## Computed maximum shift of a host atom and density of states near the Fermi level of point defects in crystals that contain nickel

The table lists the maximum shift of a host atom and density of states near the Fermi level of 7 point defects in crystals that contain nickel, calculated with LDA in CP2K.

| crystal | crystal structure | defect | max. shift of a host atom (Å) | DOS within 0.4 eV of the Fermi level (states/eV per atom) |
|---|---|---|---|---|
| NiB | Cmcm | B vacancy, cell of 23 atoms | 0.090 | 0.34 |
| TiNiSi2 | P4/mmm | Ti vacancy, cell of 31 atoms | 0.130 | 0.50 |
| CoNiSi4 | R-3m | Ni-on-Co antisite, cell of 24 atoms | 0.026 | 0.17 |
| NiS2 | Pa-3 | Ni-on-S antisite, cell of 24 atoms | 0.180 | 0.72 |
| CoNi3Si8 | Pm-3m | Si vacancy, cell of 23 atoms | 0.081 | 0.25 |
| NiAs | NiAs type | As-on-Ni antisite, cell of 32 atoms | 0.145 | 0.52 |
| NiTe2 | CdI2 type | Ni vacancy, cell of 26 atoms | 0.125 | 0.55 |

Maximum shift of a host atom: maximum 0.180 Å (the Ni-on-S antisite in NiS2), minimum 0.026 Å (the Ni-on-Co antisite in CoNiSi4). Crystals with a higher density of states near the Fermi level mostly have a larger maximum shift of a host atom as well. Counterexample: the Ni vacancy in NiTe2 and the Ti vacancy in TiNiSi2. Density of states near the Fermi level: 0.55 states/eV per atom and 0.50 states/eV per atom. Maximum shift of a host atom: 0.125 Å and 0.130 Å. So the Ni vacancy in NiTe2 has the higher density of states near the Fermi level and yet the smaller maximum shift of a host atom. For the 3 crystals that contain silicon, the maximum shift of a host atom averages 0.079 Å. For the remaining crystals it averages 0.135 Å.